### Crystals that contain silver: computed mean nearest-neighbour distance and formation energy

For 7 crystals that contain silver, the mean nearest-neighbour distance and formation energy were calculated with LDA using SIESTA. The values are given below.

| crystal | structure | mean nearest-neighbour distance (Å) | formation energy (eV/atom) |
|---|---|---|---|
| Ag4Rh | I4/m | 2.78 | 0.1667 |
| In3Ag5Sb4 | Pmm2 | 2.93 | 0.1014 |
| Mg2Ag4SiGeTe8 | C2 | 2.63 | -0.1123 |
| CuAgHgSnSe4 | Ama2 | 2.48 | -0.1197 |
| In2AgBiSe2 | I-4m2 | 2.66 | -0.1557 |
| AgBiSCl2 | Cmcm | 2.64 | -0.8370 |
| LiNb2AgO6 | R3 | 1.96 | -2.5766 |

Where a crystal has a higher formation energy than another, its mean nearest-neighbour distance is in most cases larger as well. Exceptions exist, such as Mg2Ag4SiGeTe8 compared with In2AgBiSe2. The formation energy of Mg2Ag4SiGeTe8 (-0.1123 eV/atom) is higher than that of In2AgBiSe2 (-0.1557 eV/atom), but its mean nearest-neighbour distance (2.63 Å) is smaller than 2.66 Å. Of all entries, In3Ag5Sb4 has the largest mean nearest-neighbour distance, at 2.93 Å, while LiNb2AgO6 has the smallest mean nearest-neighbour distance, at 1.96 Å.